Computed density of states near the Fermi level and outward shift of the neighbours of point defects in crystals that contain iridium

Each row is one of 15 point defects in crystals that contain iridium. The columns hold density of states near the Fermi level and outward shift of the neighbours. The values come from PBEsol calculations run in the unnamed plane-wave code.

| crystal | crystal structure | defect | DOS within 0.4 eV of the Fermi level (states/eV per atom) | mean outward shift of neighbours (Å) |
|---|---|---|---|---|
| Pd2PtIrSi4 | Pm | Pd vacancy (next to 2 Pd, 2 Pt and 6 Si), cell of 31 atoms | 0.2 | -0.07 |
| Ni5Pt2IrSi8 | Pm | Pt-on-Ni antisite (site 2 of 5), cell of 32 atoms | 0.3 | 0.07 |
| Ni2PtIrSi4 | Pm | Ni-on-Pt antisite, cell of 32 atoms | 0.3 | -0.06 |
| NiIr2Si6 | I4/mmm | Ni vacancy, cell of 35 atoms | 0.3 | -0.05 |
| CoNiIrSi6 | Imm2 | Si vacancy (next to 1 Co, 1 Ir, 2 Ni and 6 Si), cell of 35 atoms | 0.3 | -0.02 |
| LaIrSi3 | I4mm | Ir vacancy, cell of 44 atoms | 0.3 | -0.08 |
| Al4CuIr | I422 | Ir vacancy, cell of 23 atoms | 0.4 | -0.06 |
| Ir3SnO8 | P2/m | Sn-on-Ir antisite (site 2 of 2), cell of 24 atoms | 0.4 | 0.07 |
| La2CuIr4Si3 | P-4m2 | Si vacancy (5-fold site), cell of 29 atoms | 0.5 | 0.07 |
| Sc4Ir7Si6 | Im-3m | Sc vacancy, cell of 33 atoms | 0.5 | -0.05 |
| RhIrO4 | Cmmm | Ir vacancy, cell of 23 atoms | 0.6 | 0.09 |
| Ti4Ni3IrSi4 | Pm | Ni vacancy (site 1 of 3), cell of 23 atoms | 0.7 | -0.16 |
| Nb3Ir | Pm-3n | Nb-on-Ir antisite, cell of 32 atoms | 0.8 | 0.02 |
| LaIr3 | R-3m | Ir-on-La antisite (16-fold site), cell of 36 atoms | 1.0 | -0.07 |
| Co3Ir | P-6m2 | Co vacancy (next to 9 Co and 3 Ir), cell of 35 atoms | 1.2 | -0.01 |

No clear trend links density of states near the Fermi level and outward shift of the neighbours in these data. The density of states near the Fermi level ranges from 0.2 states/eV per atom for the Pd vacancy in Pd2PtIrSi4 to 1.2 states/eV per atom for the Co vacancy in Co3Ir.